# Table of maximum atomic spin moments for crystals that contain oxygen

The maximum atomic spin moments given here for 9 crystals that contain oxygen come from AM05 calculations in VASP. Before these calculations, each structure was relaxed with PBE. Unlike the other columns, the mean atomic mass comes from the formula alone.

\begin{tabular}{lrrr}
\hline
crystal & structure & max. spin moment of an atom (μB) & mean atomic mass (u) \\
\hline
TiVO4 & P2\_1/c & 0.9 & 27 \\
MgCr2O4 & spinel & 2.9 & 27 \\
SrCaNbFeO6 & F-43m & 3.8 & 37 \\
Mn2NiSnO6 & R3 & 4.1 & 38 \\
Ba2ZrMnO6 & P4/mmm & 2.8 & 52 \\
TaMoSb2O8 & I-4 & 0.7 & 54 \\
Ba2HfMnO6 & P4/mmm & 2.8 & 60 \\
TaOsSb2O8 & I-4 & 0.4 & 62 \\
NiBiSO2 & P4mm & 0.0 & 66 \\
\hline
\end{tabular}

The maximum atomic spin moment ranges from 0.0 μB for NiBiSO2 to 4.1 μB for Mn2NiSnO6. As a rule, the maximum atomic spin moment is smaller where the mean atomic mass is higher. Against this, Mn2NiSnO6 has a higher mean atomic mass than TiVO4 (38 u against 27 u) but a larger maximum atomic spin moment (4.1 μB against 0.9 μB). Crystals that contain manganese (3 in the table) average 3.2 μB in maximum atomic spin moment, the remaining ones 1.4 μB.